In the table, calculated values of the Young's modulus and formation energy are given for 12 crystals that contain antimony. The calculations were performed with VASP 6.6.1 at the PBEsol level.

\begin{tabular}{lrr}
\hline
crystal & Young's modulus (GPa) & formation energy (eV/atom) \\
\hline
TaSbO4 (Cmmm) & 166.46 & -2.13 \\
YSc3Sb4 (Pm-3m) & 94.98 & -1.01 \\
IrSbSe (P2\_13) & 220.13 & -0.49 \\
NbRuSb (half-Heusler) & 189.04 & -0.42 \\
Al3GaSb2AsP (Pm) & 87.20 & -0.25 \\
Al3InSb2As2 (Pmm2) & 77.15 & -0.20 \\
Ga2SbP (P-4m2) & 97.09 & -0.19 \\
AlInSbP (R3m) & 76.18 & -0.19 \\
In5SbP4 (R3m) & 45.54 & -0.14 \\
In2SbAs (Pmn2\_1) & 59.17 & -0.12 \\
GaIn2Sb3 (Imm2) & 58.82 & -0.08 \\
Al2GaIn2Sb5 (R3m) & 62.85 & -0.08 \\
\hline
\end{tabular}

For the 6 entries that contain indium, the formation energy averages -0.14 eV/atom. The remaining entries average -0.75 eV/atom. A higher Young's modulus is, in most cases, accompanied by a lower formation energy. Not every pair fits. For Al2GaIn2Sb5 the Young's modulus is 62.85 GPa and the formation energy is -0.08 eV/atom. For In5SbP4 they are 45.54 GPa and -0.14 eV/atom. The formation energy of Al2GaIn2Sb5 is higher, although its Young's modulus is higher. For IrSbSe relative to TaSbO4, too, the tendency is not observed. With 220.13 GPa against 166.46 GPa, the Young's modulus of IrSbSe is higher, whereas its formation energy of -0.49 eV/atom is higher than the value of -2.13 eV/atom found for TaSbO4.

Calculations of this kind do not establish that every crystal listed can be made. Some of them exist only on paper.